### Volume per atom and density of crystals that contain nickel

For 12 crystals that contain nickel, volume per atom and density were computed at the PET-OMat-S level with UPET 0.3.1, as listed below. The mean atomic mass is not a calculated result. It follows from the formula.

| crystal | volume per atom (Å³) | density (g/cm³) | mean atomic mass (u) |
|---|---|---|---|
| Na2LiNi3O6 (P-1) | 9.742 | 4.617 | 27.08 |
| Ni3Cu (R-3m) | 10.982 | 9.058 | 59.91 |
| CoNiSi2 (P2_1) | 11.086 | 6.508 | 43.45 |
| Fe3CoNi2 (Pmmm) | 11.218 | 8.483 | 57.31 |
| Fe6CoNi (Amm2) | 11.519 | 8.157 | 56.59 |
| ZnNi2Cu (Heusler) | 11.591 | 8.822 | 61.58 |
| Fe2Ni4PdPt (Pmmm) | 12.361 | 10.881 | 81.00 |
| NiPdSi2 (Pmc2_1) | 13.544 | 6.782 | 55.32 |
| TiTaAl3Ni3 (R3m) | 13.754 | 7.332 | 60.73 |
| Ti4NiRu5 (P4/mmm) | 14.207 | 8.831 | 75.55 |
| LaNi3 (R-3m) | 15.248 | 8.576 | 78.75 |
| Hf5Co4Ni (P4/mmm) | 15.771 | 12.497 | 118.69 |

Of all entries, Hf5Co4Ni reaches the highest density (12.497 g/cm³), while Na2LiNi3O6 has the lowest (4.617 g/cm³). As a rule, the entries with higher mean atomic masses also show higher densities.

Counterexample: LaNi3, mean atomic mass 78.75 u, density 8.576 g/cm³, against Ni3Cu, mean atomic mass 59.91 u, density 9.058 g/cm³. The mean atomic mass is higher for LaNi3, the density lower. Although the atoms of LaNi3 are heavier on average than those of Ni3Cu, LaNi3 is less dense. The volume per atom is 15.248 Å³ against 10.982 Å³, and since density is mean atomic mass divided by volume per atom, this explains the difference. Not all of these crystals need be possible to make. Calculations like these cannot tell, and some of the crystals exist only on paper.